Table of minimum direct gap, effective electron mass and effective hole mass for crystals of space group Amm2 that contain oxygen

Listed below are 13 crystals of space group Amm2 that contain oxygen with their minimum direct gap, effective electron mass and effective hole mass, as obtained from PBEsol calculations in CP2K. Lattice parameters and atomic positions come from an earlier relaxation with r2SCAN. Mean atomic masses are taken from the formulas, not from the calculations.

| crystal | minimum direct gap (eV) | electron mass (mₑ) | hole mass (mₑ) | mean atomic mass (u) |
|---|---|---|---|---|
| KLaHf2O6 | 3.741 | 0.51 | 1.270 | 63.10 |
| ZrSiPb2O6 | 2.119 | 0.28 | 0.427 | 62.97 |
| BaHf2PbO6 | 3.883 | 0.87 | 1.535 | 79.75 |
| PbZrO3 | 2.773 | 0.33 | 0.577 | 69.28 |
| KYSn2O6 | 2.006 | 0.21 | 1.430 | 46.14 |
| BaSn2PbO6 | 1.580 | 0.22 | 1.345 | 67.79 |
| KYHf2O6 | 4.449 | 0.97 | 1.512 | 58.10 |
| ZrSiSn2O6 | 1.887 | 0.31 | 0.437 | 45.27 |
| KHf2AsO6 | 3.652 | 1.11 | 1.820 | 56.70 |
| TaPb2BiO6 | 1.861 | 0.52 | 0.588 | 90.03 |
| KScSn2O6 | 1.891 | 0.22 | 1.592 | 41.75 |
| KYZr2O6 | 4.036 | 1.11 | 1.593 | 40.64 |
| ZrSiGe2O6 | 2.999 | 0.47 | 0.847 | 36.06 |

The table shows a tendency for the effective electron mass to be larger in crystals whose minimum direct gap is larger. An exception is ZrSiPb2O6: its minimum direct gap is larger than that of TaPb2BiO6 (2.119 eV against 1.861 eV), but its effective electron mass is smaller (0.28 mₑ against 0.52 mₑ). Likewise, BaHf2PbO6 has a larger minimum direct gap than KHf2AsO6 (3.883 eV and 3.652 eV), but a smaller effective electron mass (0.87 mₑ and 1.11 mₑ). For the 4 entries that contain hafnium, the mean effective electron mass is 0.86 mₑ, compared with 0.41 mₑ for all other entries. Not all of the crystals listed are necessarily obtainable, and calculations of this kind cannot decide this. Some exist only on paper.